# Elastic constant C11, mean nearest-neighbour distance and elastic constant C33 computed for crystals of space group P4/mmm

Here are 10 crystals of space group P4/mmm. For each I give the elastic constant C11, mean nearest-neighbour distance and elastic constant C33 as I calculated them at the PET-OMat-S level with UPET 0.3.1.

| crystal | C11 (GPa) | mean nearest-neighbour distance (Å) | C33 (GPa) |
|---|---|---|---|
| HgPd | 149 | 2.89 | 137 |
| La2PN | 157 | 2.87 | 190 |
| ZnAl6Hg | 94 | 2.85 | 91 |
| Ti3Ni2Mo | 224 | 2.63 | 241 |
| NiPd | 267 | 2.63 | 212 |
| Al4GaIr5 | 309 | 2.61 | 295 |
| Al4AgPd | 162 | 2.59 | 112 |
| TiAl5Rh | 213 | 2.59 | 207 |
| PdRuSi2 | 295 | 2.58 | 222 |
| HfCrN2 | 402 | 2.18 | 458 |

As far as I can see, mean nearest-neighbour distance tends to drop as elastic constant C11 rises in this set. I'd point out NiPd and Al4AgPd as a counterexample. NiPd has an elastic constant C11 of 267 GPa and Al4AgPd one of 162 GPa, while their mean nearest-neighbour distances are 2.63 Å and 2.59 Å, so the mean nearest-neighbour distance of NiPd is larger.